For 12 crystals of space group I4/mmm, the density and volume per atom were calculated with LDA using SIESTA, and the results are collected in the following table. The mean atomic mass follows from the chemical formula alone and is not a result of the calculations.

```
crystal  mean atomic mass (u)  density (g/cm³)  volume per atom (Å³)
V2Al                     43.0             5.27                13.547
Sn4PbS5                  84.2             5.87                23.840
Al                       27.0             2.85                15.729
ZnPb2N2                 101.6             9.77                17.265
In3Ag                   113.1             8.59                21.867
Zn2CdO3                  48.5             7.70                10.460
Ti2Ag                    67.9             7.03                16.026
Y2SeO2                   57.8             5.73                16.748
Hf2Ag                   155.0            13.44                19.150
Zr2Ag                    96.8             8.07                19.912
BaO2                     56.4             5.99                15.657
FeN                      34.9             7.41                 7.831
```

The density spans from 2.85 g/cm³ for Al up to 13.44 g/cm³ for Hf2Ag. On the whole, a higher density goes with a higher mean atomic mass in this table. Zn2CdO3 and Sn4PbS5 run against this tendency: the density of Zn2CdO3 is higher (7.70 g/cm³ against 5.87 g/cm³), yet its mean atomic mass is lower (48.5 u against 84.2 u). The lower density of Sn4PbS5 compared with Zn2CdO3, in spite of its heavier atoms, comes from the larger space each atom takes up. With a volume per atom of 23.840 Å³ against 10.460 Å³, the volume term outweighs the mass term.